## Worked example: surface energy, mean nearest-neighbour distance and work function of films with (110) faces

For this exercise we take 8 films with (110) faces and tabulate their surface energy, mean nearest-neighbour distance and work function, values that were calculated with revPBE using SIESTA 5.4.2.

```
crystal          crystal structure    film  surface energy (J/m²)  mean nearest-neighbour distance (Å)  work function (eV)
LaMgAlAu(110)                F-43m   7.6 Å                    0.8                                3.008                3.06
PdSn4(110)                    Ccce   8.6 Å                    0.5                                2.779                3.94
LiAg(110)                CsCl type  13.4 Å                    0.6                                2.762                3.18
W(110)                         bcc  11.3 Å                    3.3                                2.718                4.40
TiZn2Ni2Au(110)               P4mm   8.4 Å                    1.6                                2.518                3.86
AlNi(110)                CsCl type  16.4 Å                    1.7                                2.493                4.49
TiN(110)                 rock salt   5.9 Å                    2.7                                2.026                2.83
BP(110)                zinc blende   4.8 Å                    1.9                                1.953                5.76
```

The surface energy ranges from 0.5 J/m² for PdSn4(110) up to 3.3 J/m² for W(110). If we order the crystals by surface energy, the mean nearest-neighbour distance mostly decreases along the list, so a higher surface energy tends to come with a smaller mean nearest-neighbour distance. W(110) and AlNi(110) go against this tendency. W(110) has the higher surface energy (3.3 J/m² against 1.7 J/m²), yet its mean nearest-neighbour distance is larger: 2.718 Å against 2.493 Å.